For 15 crystals of three elements, the table gives the density of states near the Fermi level and Fermi velocity as calculated with PBEsol in Quantum ESPRESSO. The geometries used here were relaxed with PBE beforehand. Unlike the other columns, the mean atomic mass is taken from the formula.

| crystal | structure | mean atomic mass (u) | DOS within 0.2 eV of the Fermi level (states/eV per atom) | mean Fermi velocity (×10⁵ m/s) |
|---|---|---|---|---|
| MnAuSn | half-Heusler | 123.5 | 0.29 | 8.23 |
| WMoN2 | P3m1 | 77.0 | 0.67 | 3.53 |
| TaWC2 | P3m1 | 97.2 | 0.59 | 3.72 |
| Hf2SN | P4/mmm | 100.8 | 0.51 | 8.11 |
| AlWN2 | P3m1 | 59.7 | 0.68 | 2.41 |
| ZnCuO2 | P-6m2 | 40.2 | 0.52 | 2.90 |
| B2AsN | Cm | 27.6 | 0.20 | 5.13 |
| YZrS2 | R-3m | 61.1 | 0.48 | 7.19 |
| GaSbN2 | P-4m2 | 54.9 | 0.37 | 4.03 |
| CdCuO2 | R3m | 52.0 | 0.80 | 1.84 |
| Co2NiPd | Pmm2 | 70.7 | 1.04 | 2.77 |
| AlFeNi2 | P4/mmm | 50.1 | 0.79 | 3.21 |
| TaWN2 | Imm2 | 98.2 | 0.35 | 5.42 |
| NbAl2Ni | I-4m2 | 51.4 | 0.86 | 2.87 |
| TaMoN2 | P-3m1 | 76.2 | 0.40 | 6.06 |

Crystals with a higher Fermi velocity mostly have a lower density of states near the Fermi level. One exception is Hf2SN compared with B2AsN: a higher Fermi velocity (8.11 ×10⁵ m/s against 5.13 ×10⁵ m/s), but a higher density of states near the Fermi level (0.51 states/eV per atom against 0.20 states/eV per atom). Crystals that contain aluminium (3 in the table) average 2.83 ×10⁵ m/s in Fermi velocity, the rest 4.91 ×10⁵ m/s.